We calculated the density, Young's modulus, minimum optical phonon frequency and maximum zone-centre phonon frequency without LO shift of 13 crystals that contain silicon with MACE-MPA-0+D3(BJ), using MACE 0.3.16. The values are collected below.

```
crystal     structure  density (g/cm³)  Young's modulus (GPa)  min. optical phonon at Γ (cm⁻¹)  max. phonon at Γ, no LO shift (cm⁻¹)
SiC5N8           R-3m             3.59                 385.83                             -845                               1288.86
Si2GeSnO8        P2/m             5.54                 368.35                              155                                874.95
SiGe2SnO8        Cmm2             5.94                 333.48                              148                                845.96
ZnSiN2            R3m             4.76                 229.59                              152                                990.86
LuYSi2O7           C2             5.08                 166.18                              100                               1050.55
SiGe4SnN8          Pm             5.10                 155.73                               80                                878.33
SiGeSnN4           Pm             5.22                 103.23                               57                                832.48
Zr2HfSiO8         I-4             6.60                  91.61                               96                                783.32
SiSn3S8          C2/m             4.18                  62.03                               67                                379.33
HfSi4GeO12         C2             3.67                  59.41                               47                               1105.82
Na2ZnSiO4      C222_1             3.29                  55.87                               38                                932.34
ZrSi4GeO12         C2             3.18                  52.57                               52                               1072.65
Zr3Si3N8          P-6             4.25                  46.02                             -251                                815.95
```

Of all entries, Si2GeSnO8 reaches the highest minimum optical phonon frequency with 155 cm⁻¹, while SiC5N8 stays at -845 cm⁻¹, the lowest value listed. Sorting by density roughly sorts by minimum optical phonon frequency too: a higher density mostly goes with a higher minimum optical phonon frequency. Compare SiGeSnN4 and ZnSiN2: the density of SiGeSnN4 is higher (5.22 g/cm³ against 4.76 g/cm³), while its minimum optical phonon frequency of 57 cm⁻¹ is lower than the 152 cm⁻¹ of ZnSiN2. A further case is Zr3Si3N8 against ZrSi4GeO12: density of 4.25 g/cm³ for Zr3Si3N8 and 3.18 g/cm³ for ZrSi4GeO12, so Zr3Si3N8 has the higher density, whereas the minimum optical phonon frequency of Zr3Si3N8 is lower (-251 cm⁻¹ against 52 cm⁻¹).

Negative entries in the phonon table stand for imaginary frequencies. They show that the structure is not stable in this form.